## Crystals that contain tellurium compared by maximum zone-centre phonon frequency without LO shift and mean nearest-neighbour distance

Using PBE as implemented in SIESTA 5.4.2, we obtain the maximum zone-centre phonon frequency without LO shift and mean nearest-neighbour distance of 9 crystals that contain tellurium, shown in the table. The mean atomic mass is fixed by the formula and needs no calculation.

```
crystal     structure  mean atomic mass (u)  max. phonon at Γ, no LO shift (cm⁻¹)  mean nearest-neighbour distance (Å)
Zn2TeSe          P3m1                    84                                212.02                               2.5317
Sc2GeTe4        I-4m2                    96                                220.12                               2.9224
Y2MgTe4         P-6m2                   102                                246.00                               2.8857
KInTe2         I4/mcm                   102                                182.33                               3.0867
RuTe2            Pa-3                   119                                219.32                               2.7008
ZnPbTeSe         P3m1                   120                                210.27                               2.7128
SrHfSb2Te2       P4mm                   127                                146.74                               3.1009
CdPbTe2          C2/m                   144                                117.94                               3.1341
Hg2TeSe          P3m1                   152                                170.31                               2.7323
```

The maximum zone-centre phonon frequency without LO shift and the mean atomic mass run in opposite directions, with a higher maximum zone-centre phonon frequency without LO shift generally going with a lower mean atomic mass. The tendency does not hold for Y2MgTe4 and Zn2TeSe. With a maximum zone-centre phonon frequency without LO shift of 246.00 cm⁻¹, Y2MgTe4 exceeds Zn2TeSe (212.02 cm⁻¹) in this respect, but its mean atomic mass of 102 u is higher than that of Zn2TeSe, which is 84 u. The maximum zone-centre phonon frequency without LO shift ranges from 117.94 cm⁻¹ for CdPbTe2 to 246.00 cm⁻¹ for Y2MgTe4.